## Calculated lattice parameter a, density and Drude plasma energy for crystals with the fcc structure

Listed are 6 crystals with the fcc structure with their lattice parameter a, density and Drude plasma energy, as calculated in VASP with rev-vdW-DF2.

```
crystal	a (Å)	density (g/cm³)	Drude plasma energy (eV)
Ti	4.07	4.702	5.994
Hf	4.44	13.560	6.540
Ni	3.49	9.162	7.070
Pt	3.95	21.036	8.655
Ag	4.10	10.423	9.142
Ir	3.86	22.189	10.480
```

On the whole, a higher Drude plasma energy went with a higher density in this table. Ni and Hf did not fit the tendency. Ni had the higher Drude plasma energy, 7.070 eV against 6.540 eV, and still the lower density, 9.162 g/cm³ against 13.560 g/cm³. The Drude plasma energy ranged from 5.994 eV for Ti to 10.480 eV for Ir.